Using CP2K 2026.2 with PBE, we computed the band gaps of 14 crystals of space group I-42m. The table summarizes the results. Mean atomic mass is set by the formula alone and is not a calculated quantity.

| crystal | mean atomic mass (u) | band gap (eV) |
|---|---|---|
| VCu3O4 | 38.20 | 0.189 |
| Li3PSe4 | 45.96 | 1.788 |
| Zr2HfNbO8 | 48.49 | 0.000 |
| HfNb3O8 | 48.77 | 0.000 |
| ZnCu2GeS4 | 49.17 | 0.236 |
| KAg2AsO4 | 49.22 | 0.206 |
| FeCu2SnS4 | 53.74 | 0.000 |
| LaGa2BiO6 | 58.33 | 2.277 |
| TiCu2HgS4 | 62.97 | 0.278 |
| CaZrAl2Se6 | 65.91 | 0.000 |
| BaHf2SnO6 | 70.90 | 2.724 |
| ZrZnCu2Se4 | 74.95 | 0.724 |
| CoCu2SiTe4 | 90.56 | 0.000 |
| MnAu4O4 | 100.76 | 0.000 |

Within this set, band gap and mean atomic mass appear unrelated.